I used VASP 6.6.1 with PBE to calculate the density, volume per atom and density of states near the Fermi level of 9 crystals of space group Pmm2, and the table lists the results.

| crystal | density (g/cm³) | volume per atom (Å³) | DOS within 0.2 eV of the Fermi level (states/eV per atom) |
|---|---|---|---|
| AlIn3Sb3N | 5.418 | 28.8 | 0.21 |
| In2Cd3Pt3 | 12.626 | 18.9 | 0.42 |
| Ag2PdSn | 10.048 | 18.2 | 0.37 |
| ZnAg2Au | 11.625 | 17.1 | 0.27 |
| ZrTiMo2Si4 | 5.802 | 15.9 | 0.57 |
| Cu6SnSb | 8.701 | 14.8 | 0.22 |
| In2Ni3Cu2Ag | 9.201 | 14.5 | 0.60 |
| TiCu2W | 10.363 | 14.4 | 0.81 |
| TiAl4Co2Mo | 5.395 | 14.2 | 0.86 |

Where one crystal has a larger volume per atom than another, its density of states near the Fermi level is in most cases lower. In2Cd3Pt3 does not fit this tendency: its volume per atom is larger than that of Cu6SnSb (18.9 Å³ against 14.8 Å³), yet its density of states near the Fermi level is higher (0.42 states/eV per atom against 0.22 states/eV per atom). Of the crystals in the table, AlIn3Sb3N has the largest volume per atom (28.8 Å³) and TiAl4Co2Mo the smallest (14.2 Å³).

Whether each of these crystals can actually be made is not shown by such calculations. Some are known only on paper.